### Crystals that contain sulfur and their calculated elastic constant C11 and volume per atom

We take 10 crystals that contain sulfur and compare their elastic constant C11 and volume per atom, calculated with PET-OMat-S using UPET.

| crystal | C11 (GPa) | volume per atom (Å³) |
|---|---|---|
| BeSO4 (I-4) | 86.34 | 12.3 |
| Ni3SeS (R32) | 195.36 | 14.3 |
| CdCu2S2 (I4/mmm) | 104.40 | 17.1 |
| ZrSiS4 (R-3m) | 83.78 | 18.1 |
| TaS4 (P4/mcc) | 146.21 | 18.6 |
| Na4Mg2CS2 (P4/mmm) | 64.16 | 20.7 |
| Cd2SnS3 (P-3m1) | 97.73 | 22.2 |
| MgS (zinc blende) | 70.27 | 23.1 |
| Na3TaS4 (I-43m) | 42.77 | 23.5 |
| Y2ZnSnS6 (P-6m2) | 64.89 | 24.3 |

Looking at elastic constant C11, the range runs from 42.77 GPa for Na3TaS4 up to 195.36 GPa for Ni3SeS. A higher elastic constant C11 usually comes with a smaller volume per atom here, with some exceptions. Take TaS4 and BeSO4: the elastic constant C11 is higher for TaS4 (146.21 GPa against 86.34 GPa), but the volume per atom is larger (18.6 Å³ against 12.3 Å³). The same thing happens with Cd2SnS3 and ZrSiS4. Cd2SnS3 has the higher elastic constant C11 of the two, 97.73 GPa compared with 83.78 GPa, and still its volume per atom of 22.2 Å³ is larger than that of ZrSiS4, which is 18.1 Å³.